## Calculated density of states near the Fermi level and work function of films that contain zirconium

This table covers 10 films that contain zirconium. For each of them it gives the density of states near the Fermi level and work function. The values come from HSE06 calculations run in the unnamed plane-wave code. Before these calculations, all structures were relaxed with PBEsol.

```
crystal	film	DOS within 0.2 eV of the Fermi level (states/eV per atom)	work function (eV)
Zr2Nb3Rh5(101)	11 Å, Zr at the surface	0.63	4.12
Zr2Hf13Si10(101)	8 Å, Zr at the surface	0.54	3.65
ZrHf3Ta2Si4(100)	14 Å, Zr at the surface	0.53	3.74
ZrTiCo(001)	10 Å, Zr at the surface	0.52	3.79
ZrCoBC(100)	10 Å, Co at the surface	0.26	4.35
Zr3Co2PtB3C3(100)	10 Å, Pt at the surface	0.25	4.49
Zr2TiB6(10-11)	13 Å, Ti at the surface	0.17	4.71
ZrB2(10-11)	13 Å, Zr at the surface	0.16	4.14
Zr2HfB6(10-11)	13 Å, Hf at the surface	0.15	4.35
Zr2TaB6(10-11)	13 Å, Ta at the surface	0.12	4.51
```

Where the work function is larger, the density of states near the Fermi level is mostly lower. Zr2Nb3Rh5(101) and ZrHf3Ta2Si4(100) go against this tendency. Zr2Nb3Rh5(101) has the larger work function, 4.12 eV against 3.74 eV. Yet its density of states near the Fermi level is higher, 0.63 states/eV per atom against 0.53 states/eV per atom. A further exception involves Zr3Co2PtB3C3(100) and ZrB2(10-11). The work function is 4.49 eV for Zr3Co2PtB3C3(100) and 4.14 eV for ZrB2(10-11). So Zr3Co2PtB3C3(100) has the larger work function. Its density of states near the Fermi level of 0.25 states/eV per atom is nevertheless higher than the 0.16 states/eV per atom of ZrB2(10-11). Split the table into the 6 crystals that contain boron and the others. The mean work function is 4.42 eV in the first group. It is 3.83 eV in the second. The work function ranges from 3.65 eV for Zr2Hf13Si10(101) to 4.71 eV for Zr2TiB6(10-11).